For 12 crystals that contain phosphorus the table gives minimum direct gap and density, each value calculated at the r2SCAN+D4 level with the unnamed code.

```
crystal     structure  minimum direct gap (eV)  density (g/cm³)
GaP              R-3m                      1.6            4.158
Ga2In5P7          R3m                      1.0            4.611
Ga5As2P3          R3m                      1.6            4.684
InP          wurtzite                      1.2            4.746
In2AsP            R3m                      0.5            5.193
Al2GaAs2P        P3m1                      1.9            3.865
GaIn2P3          P3m1                      1.0            4.588
AlGaAsP            Cm                      2.1            3.939
AlIn2AsP2        P3m1                      1.2            4.441
B2PN             Amm2                      1.4            2.191
AlIn3As2P2        R3m                      1.0            4.765
AlP          wurtzite                      2.9            2.362
```

Looking across the table, a larger minimum direct gap tends to come with a lower density. Compare Ga5As2P3 with AlIn2AsP2. The minimum direct gap is larger for Ga5As2P3 (1.6 eV against 1.2 eV), but the density of Ga5As2P3 is higher (4.684 g/cm³ against 4.441 g/cm³). Averaged over the 6 crystals that contain indium, the minimum direct gap is 1.0 eV. For the remaining ones it is 1.9 eV.